# Films with (11-20) faces that contain carbon, density of states near the Fermi level and work function

The table holds the density of states near the Fermi level and work function of 11 films with (11-20) faces that contain carbon. All values are my own calculations with PBEsol, run in VASP.

| crystal | crystal structure | film | DOS within 0.2 eV of the Fermi level (states/eV per atom) | work function (eV) |
|---|---|---|---|---|
| Si2GeC(11-20) | P6_3mc | 3.4 Å | 0.10 | 4.525 |
| NbSi3C4(11-20) | R3m | 4.7 Å | 0.23 | 4.688 |
| Si7C(11-20) | R3m | 7.3 Å | 0.24 | 4.979 |
| Si3C(11-20) | P3m1 | 6.8 Å | 0.25 | 4.690 |
| Si3GeSnC3(11-20) | P3m1 | 8.4 Å | 0.27 | 4.667 |
| Ga3InC3(11-20) | P-6m2 | 8.6 Å | 0.28 | 4.408 |
| Si3Ge5C2(11-20) | R3m | 7.2 Å | 0.30 | 4.708 |
| HfTaNbC3(11-20) | P3m1 | 9.5 Å | 0.34 | 3.822 |
| TiW2CN2(11-20) | P-6m2 | 8.6 Å | 0.52 | 4.470 |
| Nb2CN(11-20) | P-3m1 | 10.5 Å | 0.56 | 4.097 |
| TiTaC(11-20) | P3m1 | 7.6 Å | 0.76 | 3.436 |

Where the density of states near the Fermi level is higher, the work function tends to be smaller, with some exceptions. Compare Si3Ge5C2(11-20) with Si2GeC(11-20): the first has the higher density of states near the Fermi level (0.30 states/eV per atom against 0.10 states/eV per atom) and still the larger work function (4.708 eV against 4.525 eV). In this set the work function is smallest for TiTaC(11-20) (3.436 eV) and largest for Si7C(11-20) (4.979 eV). Mean work function: 4.710 eV over the 6 crystals that contain silicon, 4.047 eV over the rest.